**Point defects in crystals that contain tungsten: distance to the site's neighbours and change in volume per atom**

The table lists distance to the site's neighbours and change in volume per atom for 16 point defects in crystals that contain tungsten, all calculated with MACE-MPA-0 in MACE 0.3.16.

```
crystal,crystal structure,defect,mean distance to neighbours (Å),change in volume (%)
WMo2,CdI2 type,"16.7% Nb, +1.2% biaxial strain in the (0001) plane",2.763,0.5
W3MoSi8,P2/m,"Al-doped, cell of 24 atoms",2.640,0.7
NbWSi4,C2/m,"Ta-doped, cell of 36 atoms",2.665,0.0
W3MoO12,P4mm,4.17% N,1.726,0.8
Al5W3,Pmmm,20% Cd,2.890,5.0
TaWMo2,Heusler,"Fe-doped, cell of 32 atoms",2.747,-0.7
Ta2W3N5,P-6m2,20% C,2.221,1.3
In6WO12,R-3,8.33% N,2.160,2.0
WMoC2,Pmm2,25% B,2.215,2.3
MgWO4,P2/c,"In-doped, cell of 24 atoms",2.174,2.5
W2MoC3,P-6m2,8.33% P,2.300,2.5
AlW3C2,P6_3/mmc,25% In,2.990,1.8
WMoSi4,P2,"Re-doped, cell of 36 atoms",2.625,-0.3
W2Si3Ge,Cm,25% Ga,2.665,0.0
WMoSi2Ge2,P4mm,"Re-doped, cell of 24 atoms",2.669,-0.8
WSiGe2O8,Immm,12.5% N,1.900,0.6
```

Across the table, the change in volume per atom and the distance to the site's neighbours vary without a clear connection.